For 11 crystals of space group P4/mmm, the volume per atom and density were calculated with PBE using VASP, and the results are given below. The mean atomic mass followed from the formula and was not part of the calculated results. Densities calculated with PBE are usually slightly too low because the volumes are usually slightly larger than measured.

| crystal | volume per atom (Å³) | density (g/cm³) | mean atomic mass (u) |
|---|---|---|---|
| GaBiTe2Se | 33.9 | 6.0 | 122.6 |
| GaSb4 | 29.9 | 6.2 | 111.4 |
| Al5As | 26.9 | 2.2 | 35.0 |
| HfCl4F | 22.1 | 4.2 | 56.5 |
| Ta | 21.2 | 14.2 | 180.9 |
| LuSc2N3 | 17.8 | 4.8 | 51.2 |
| TaRu5 | 14.6 | 13.0 | 114.4 |
| Be4Mo | 9.3 | 4.7 | 26.4 |
| V3AlN4 | 8.7 | 5.6 | 29.5 |
| Be2H | 7.7 | 1.4 | 6.3 |
| ZrH4 | 6.4 | 4.9 | 19.1 |

A larger volume per atom generally went together with a higher mean atomic mass. One exception was Al5As: its volume per atom was larger than that of TaRu5 (26.9 Å³ against 14.6 Å³), yet its mean atomic mass was lower (35.0 u against 114.4 u). At 33.9 Å³, GaBiTe2Se showed the largest volume per atom of the table. ZrH4 showed the smallest volume per atom, at 6.4 Å³.